We calculated the density and mean nearest-neighbour distance of 14 crystals of three elements. The calculations used SevenNet-l3i5+D3(BJ) and were run in SevenNet 0.13.0. Unlike the other columns, the mean atomic mass was not calculated. It is taken from the formula.

| crystal | density (g/cm³) | mean atomic mass (u) | mean nearest-neighbour distance (Å) |
|---|---|---|---|
| NaLiO (half-Heusler) | 2.28 | 15.3 | 2.2136 |
| Na3ZrF8 (Cmcm) | 2.76 | 26.0 | 2.0794 |
| Al2CO (F-43m) | 2.98 | 20.5 | 1.8987 |
| KMgF3 (cubic perovskite) | 3.09 | 24.1 | 2.1736 |
| AlCuF4 (Cmmm) | 3.92 | 27.8 | 1.8717 |
| Na2MgPb (P6_3/mmc) | 4.17 | 69.4 | 3.0898 |
| Ga2SeS (P6_3mc) | 4.50 | 62.6 | 2.4120 |
| KNbSe3 (R3m) | 4.51 | 73.8 | 2.6661 |
| Ga3InSe4 (P3m1) | 5.17 | 80.0 | 2.5097 |
| ZrTiO4 (P2_1) | 5.22 | 33.8 | 2.0028 |
| BaZrO3 (I4/mcm) | 6.07 | 55.3 | 2.2705 |
| GaInO3 (R32) | 6.74 | 46.5 | 2.0462 |
| HfSiC2 (P3m1) | 7.20 | 57.6 | 1.9461 |
| WSeS (P3m1) | 8.77 | 98.3 | 2.4547 |

The density and the mean atomic mass tend to rise together. A higher density usually comes with a higher mean atomic mass. ZrTiO4 and Na2MgPb go against this. ZrTiO4 has a higher density (5.22 g/cm³ against 4.17 g/cm³), yet its mean atomic mass is lower (33.8 u against 69.4 u). The volume per atom of Na2MgPb is 27.60 Å³. For ZrTiO4 it is 10.77 Å³. This larger volume makes Na2MgPb the less dense crystal, despite its heavier atoms. Likewise, GaInO3 and KNbSe3 run against the tendency. For GaInO3, the density is 6.74 g/cm³ and the mean atomic mass is 46.5 u. For KNbSe3, the values are 4.51 g/cm³ and 73.8 u. So GaInO3 has the higher density but the lower mean atomic mass. The atoms of KNbSe3 are heavier than those of GaInO3. Still, KNbSe3 has the lower density. The reason is its volume per atom: 27.18 Å³ against 11.45 Å³. The density ranges from 2.28 g/cm³ for NaLiO to 8.77 g/cm³ for WSeS. A similar density does not mean a similar mean atomic mass. Ga3InSe4 has 5.17 g/cm³ and ZrTiO4 has 5.22 g/cm³, but their mean atomic masses are 80.0 u and 33.8 u. The 3 crystals that contain sodium have a mean density of 3.07 g/cm³. The others have a mean of 5.29 g/cm³.